This exercise uses 11 crystals of space group P3m1 that contain phosphorus. Their band gap, volume per atom and density come from calculations with LDA in Quantum ESPRESSO. Unlike the other values, the mean atomic mass follows directly from the formula. The volumes here come from LDA. They are usually slightly smaller than measured, so the densities are slightly high. Keep in mind that calculations of this kind cannot tell us whether every crystal here can be made. Some are known only on paper.

| crystal | band gap (eV) | volume per atom (Å³) | mean atomic mass (u) | density (g/cm³) |
|---|---|---|---|---|
| GaSb2AsP2 | 0.0 | 26.28 | 75 | 4.739 |
| GaInAsP | 0.3 | 23.35 | 73 | 5.165 |
| Nb4P3C | 0.0 | 14.27 | 60 | 6.930 |
| Ga3AsPN | 0.0 | 17.37 | 55 | 5.242 |
| Al3SbAsP | 0.4 | 23.44 | 51 | 3.643 |
| Ga3P2N | 0.0 | 16.65 | 48 | 4.740 |
| Al2InP3 | 1.1 | 21.47 | 44 | 3.373 |
| AlGaPN | 0.0 | 14.60 | 35 | 4.028 |
| Al3AsPN | 0.0 | 17.17 | 33 | 3.237 |
| GaB2P3 | 0.0 | 13.84 | 31 | 3.684 |
| AlB3P4 | 0.0 | 13.17 | 23 | 2.890 |

- As a rule, the density is higher in the crystals whose mean atomic mass is higher. The rule is not strict.
- GaSb2AsP2 has a higher mean atomic mass than Ga3AsPN (75 u against 55 u). Yet its density is lower: 4.739 g/cm³ against 5.242 g/cm³.
- Why is GaSb2AsP2 less dense than Ga3AsPN, although its atoms are heavier? Its atoms take up more room: 26.28 Å³ per atom against 17.37 Å³. Density is the mean atomic mass divided by the volume per atom, so this explains the result.